For 21 films that contain hydrogen, the electron affinity, band gap, ionisation energy and surface energy were calculated in VASP with PBEsol. The results are tabulated here.

```
crystal             crystal structure    film  electron affinity (eV)  band gap (eV)  ionisation energy (eV)  surface energy (J/m²)
MgZnHF3(110)                     Cmcm   4.5 Å                     2.1           5.92                     8.0                    0.4
Cd2H2BrClO2(11-20)               P3m1   3.7 Å                     4.0           3.35                     7.4                    0.3
LiAlH4(110)                     P-43m   5.7 Å                     2.6           4.40                     7.0                    0.1
AlH3(100)                        Pnnm   8.1 Å                     3.0           2.45                     5.4                    0.7
YbH2(100)                        Pnma  11.3 Å                     2.5           2.89                     5.4                    0.8
Mg2OsH6(111)                    Fm-3m   7.6 Å                     2.0           3.15                     5.2                    0.5
CsKMnH6(110)                    F-43m   6.0 Å                     2.7           2.27                     5.0                    0.1
K2HBrO(100)                    P2_1/m   6.3 Å                     1.1           3.33                     4.5                    0.2
CuH(10-10)                   wurtzite  12.2 Å                     4.0           0.44                     4.4                    0.6
CaH2(010)                        Pnma   7.1 Å                     1.4           2.95                     4.4                    0.7
LiH(110)                    rock salt   9.9 Å                     1.4           2.69                     4.1                    0.8
SrCdSnH2(11-20)                  P3m1  14.2 Å                     3.9           0.24                     4.1                    0.6
NaHO(010)                      P2_1/m   6.7 Å                     1.4           2.68                     4.1                    0.4
SrAlGeH(11-20)                   P3m1   8.5 Å                     3.5           0.53                     4.0                    1.0
NaLiH4N2(010)                    Fdd2  10.5 Å                     1.7           2.32                     4.0                    0.2
La4H3N3(100)                     P2/m  12.0 Å                     2.6           1.38                     4.0                    0.7
Rb2CaH4(001)                   I4/mmm   7.3 Å                     1.0           2.95                     3.9                    0.1
Ba2PtH6(110)                     Cmce  10.9 Å                     1.8           1.96                     3.7                    0.6
Cs3HF2(001)                      Immm  19.2 Å                     0.7           2.21                     2.9                    0.3
Sr2MgH6(10-10)                  P-3m1  18.7 Å                     1.2           1.64                     2.8                    0.7
K4NiPtH4(110)                  P4/mmm  11.4 Å                     2.1           0.26                     2.4                    0.2
```

Of all entries, MgZnHF3(110) shows the largest band gap (5.92 eV) and SrCdSnH2(11-20) the smallest band gap (0.24 eV). A higher ionisation energy mostly goes with a larger band gap in this table. Compare CuH(10-10) and Rb2CaH4(001): ionisation energy 4.4 eV against 3.9 eV, band gap 0.44 eV against 2.95 eV. Despite the higher ionisation energy, CuH(10-10) has the smaller band gap. The same holds for SrCdSnH2(11-20) against Cs3HF2(001): ionisation energy 4.1 eV against 2.9 eV, hence higher for SrCdSnH2(11-20), while the band gap of SrCdSnH2(11-20) (0.24 eV) is smaller than the 2.21 eV of Cs3HF2(001). Of the listed crystals, 3 contain strontium. Their mean band gap is 0.80 eV, against 2.64 eV for the remainder.